## Films with (110) faces that contain niobium: density of states near the Fermi level and work function

Here we look at 7 films with (110) faces that contain niobium. For each one, the table gives the density of states near the Fermi level and work function, calculated with PBEsol using SIESTA 5.4.2. The atomic positions and cell shapes come from an earlier relaxation with PBE.

| crystal | crystal structure | film | DOS within 0.2 eV of the Fermi level (states/eV per atom) | work function (eV) |
|---|---|---|---|---|
| Nb6C5(110) | C2/m | 9.1 Å | 0.51 | 2.8 |
| TaNbC2(110) | P4/mmm | 4.5 Å | 0.36 | 3.3 |
| TiNbRu2(110) | P4/mmm | 4.4 Å | 0.88 | 4.1 |
| NbVBC(110) | – | 8 Å, Nb at the surface | 0.37 | 4.1 |
| Nb(110) | bcc | 11.7 Å | 1.42 | 4.3 |
| NbAlCo2(110) | P4/mmm | 7.9 Å | 1.12 | 4.3 |
| NbAlRu2(110) | P4/mmm | 4.4 Å | 0.98 | 4.4 |

Of all the crystals in the table, NbAlRu2(110) has the largest work function, at 4.4 eV, and Nb6C5(110) has the smallest work function, at 2.8 eV. The density of states near the Fermi level and the work function tend to go together here. In most cases, a crystal whose density of states near the Fermi level is higher also has a work function that is larger, although there can be exceptions. We can see an exception when we compare Nb(110) with NbAlRu2(110). Nb(110) has the higher density of states near the Fermi level (1.42 states/eV per atom against 0.98 states/eV per atom), and yet its work function of 4.3 eV is smaller than the 4.4 eV of NbAlRu2(110). On average, the work function is 3.4 eV for the 3 crystals that contain carbon and 4.3 eV for all the others.